Below you'll find minimum direct gaps of 14 crystals that contain magnesium, as calculated with PBE0@PBE in GPAW. The crystal structures had been relaxed with PBEsol before these calculations. Keep in mind that the mean atomic mass is simply worked out from the formula.

```
crystal	minimum direct gap (eV)	mean atomic mass (u)
NaMgF3 (Pnma)	10.03	21
NaMgF3 (cubic perovskite)	9.52	21
MgO (P4_2/mnm)	5.82	20
MgZnO2 (R-3m)	5.57	30
MgZnO2 (P-4m2)	4.48	30
CsKMgS2 (P-4m2)	4.10	52
MgZn3O4 (I-42m)	3.84	36
Mg2Zn2SeS3 (P3m1)	3.78	44
MgZn2SeS2 (P3m1)	3.64	50
MgZn5Te6 (P3m1)	2.92	93
BaMg2As2 (P-3m1)	2.90	67
CaMg2Sb2 (P-3m1)	2.61	66
MgZn8CdO10 (P3m1)	2.49	41
MgSnAs2 (I-42d)	1.76	73
```

In general, a higher mean atomic mass goes with a smaller minimum direct gap in this table. CsKMgS2 goes against this: its mean atomic mass is higher than that of MgZn8CdO10 (52 u against 41 u), yet its minimum direct gap is larger, 4.10 eV against 2.49 eV. The largest minimum direct gap in the table belongs to NaMgF3 (Pnma) at 10.03 eV, and the smallest to MgSnAs2 at 1.76 eV.